Calculated values of gap between filled and empty levels and maximum atomic spin moment for point defects in crystals that contain lead

Calculations with PBEsol in CP2K were made for 6 point defects in crystals that contain lead, and the gap between filled and empty levels and maximum atomic spin moment obtained from them are listed below. Before these calculations, the structures had been relaxed with a different method, PBE.

| crystal | crystal structure | defect | gap between filled and empty levels (eV) | max. spin moment of an atom (μB) |
|---|---|---|---|---|
| BaSn2PbF8 | – | F vacancy (site 4 of 4), sheet, cell of 23 atoms | 1.16 | 0.92 |
| PbTiO3 | I4/m | In-doped, cell of 40 atoms | 0.47 | 0.76 |
| NbAlPb2O6 | Pmm2 | 16.7% N | 0.00 | 0.70 |
| MgSn2PbO6 | R3 | N-doped, cell of 30 atoms | 0.17 | 0.37 |
| PbSe | rock salt | Pb vacancy, cell of 31 atoms | 0.00 | 0.00 |
| SrTi2PbO6 | Pmm2 | Ti vacancy, cell of 29 atoms | 0.00 | 0.00 |

Crystals with a larger maximum atomic spin moment tended to have a larger gap between filled and empty levels as well. An exception was found in NbAlPb2O6 with 16.7% N and N-doped MgSn2PbO6. Although the maximum atomic spin moment was larger for NbAlPb2O6 with 16.7% N (0.70 μB) than for N-doped MgSn2PbO6 (0.37 μB), the gap between filled and empty levels of NbAlPb2O6 with 16.7% N was smaller: 0.00 eV against 0.17 eV.